# On the gap between filled and empty levels and maximum atomic spin moment of point defects in crystals that contain oxygen

Calculated values of the gap between filled and empty levels and maximum atomic spin moment are given below for 8 point defects in crystals that contain oxygen. They were obtained with PBE, using CP2K. All calculations were performed on structures that had been relaxed with PBEsol beforehand.

```
crystal     crystal structure                                      defect  gap between filled and empty levels (eV)  max. spin moment of an atom (μB)
Al2O3                    R-3c                Al vacancy, cell of 39 atoms                                       0.0                              0.47
CdSnO3                    R32                                     16.7% N                                       0.0                              0.76
Mg2Ti3O8               P6_3mc  Mg vacancy (4-fold site), cell of 25 atoms                                       0.5                              0.67
HfO2                 P2_12_12                                     12.5% N                                       1.2                              0.85
TiSi2O6                  C222                                     4.17% N                                       0.7                              0.90
Mg2ZnO3                 P-3m1                  Ag-doped, cell of 24 atoms                                       0.0                              0.39
Ta2O5                    Pbam                  Cl-doped, cell of 28 atoms                                       0.0                              0.34
Fe2TeSO8F2                 C2            O interstitial, cell of 29 atoms                                       0.8                              4.12
```

The gap between filled and empty levels and the maximum atomic spin moment are broadly related in the same sense, a larger gap between filled and empty levels usually going with a larger maximum atomic spin moment. An exception is provided by the Mg vacancy in Mg2Ti3O8 and CdSnO3 with 16.7% N. The gap between filled and empty levels is larger for the Mg vacancy in Mg2Ti3O8, at 0.5 eV compared with 0.0 eV, yet the maximum atomic spin moment of the Mg vacancy in Mg2Ti3O8 is smaller, at 0.67 μB compared with 0.76 μB.